Computed change in volume per atom and distance to the site's neighbours of point defects in crystals that contain selenium

This table holds change in volume per atom and distance to the site's neighbours of 9 point defects in crystals that contain selenium. None of it is measured. I calculated everything with PBEsol in VASP 6.6.1.

| crystal | crystal structure | defect | change in volume (%) | mean distance to neighbours (Å) |
|---|---|---|---|---|
| SnPb4TeSe4 | R3m | 25% Br | 3.07 | 3.2782 |
| ZnSe | wurtzite | As-doped, +2% biaxial strain in the (0001) plane, cell of 36 atoms | 0.04 | 2.4016 |
| Na2Ag2TeSe | P4mm | As-doped, cell of 24 atoms | -0.08 | 2.9060 |
| InTlSe2 | I4/mcm | 25% Zn | -0.09 | 3.3450 |
| CdHgSeS | R3m | As-doped, cell of 28 atoms | -0.22 | 2.5636 |
| MgSc2Se4 | I4_1/amd | Cl-doped, cell of 28 atoms | -0.58 | 2.7335 |
| Cd3HgSe2S2 | P3m1 | Cu-doped, cell of 32 atoms | -2.23 | 2.3988 |
| Cd4SeS3 | P3m1 | Cu-doped, cell of 32 atoms | -2.34 | 2.3201 |
| Zn3SeS2 | P3m1 | 12.5% N | -4.28 | 1.9554 |

The change in volume per atom is largest for SnPb4TeSe4 with 25% Br, with 3.07 %, and smallest for Zn3SeS2 with 12.5% N, with -4.28 %. Crystals with a larger distance to the site's neighbours mostly have a larger change in volume per atom too. Compare InTlSe2 with 25% Zn and As-doped ZnSe. The distance to the site's neighbours of InTlSe2 with 25% Zn is larger (3.3450 Å against 2.4016 Å), but its change in volume per atom, -0.09 %, is smaller than that of As-doped ZnSe, 0.04 %. 4 crystals contain sulfur. Their change in volume per atom averages -2.27 %, against 0.47 % for the remaining ones.